**Crystals of space group Pmma that contain cobalt: density and mean nearest-neighbour distance**

We calculated density and mean nearest-neighbour distance for 6 crystals of space group Pmma that contain cobalt with MEAM, using LAMMPS 22 Jul 2025. The table gives the results. The mean atomic mass is not a calculated result but follows from the formula.

```
crystal    density (g/cm³)  mean atomic mass (u)  mean nearest-neighbour distance (Å)
Mn2Fe3Co3            8.202                    57                               2.4372
CoPt                15.604                   127                               2.6598
CoPd                10.660                    83                               2.6124
Fe3Co                8.060                    57                               2.4642
Al2CoNi              6.008                    43                               2.4580
MnCo2Ni              8.569                    58                               2.4924
```

The mean nearest-neighbour distance ranges from 2.4372 Å for Mn2Fe3Co3 to 2.6598 Å for CoPt. A higher mean atomic mass generally goes with a larger mean nearest-neighbour distance in this set. An exception: the mean atomic mass of Mn2Fe3Co3 is higher than that of Al2CoNi (57 u against 43 u), whereas its mean nearest-neighbour distance is smaller (2.4372 Å against 2.4580 Å).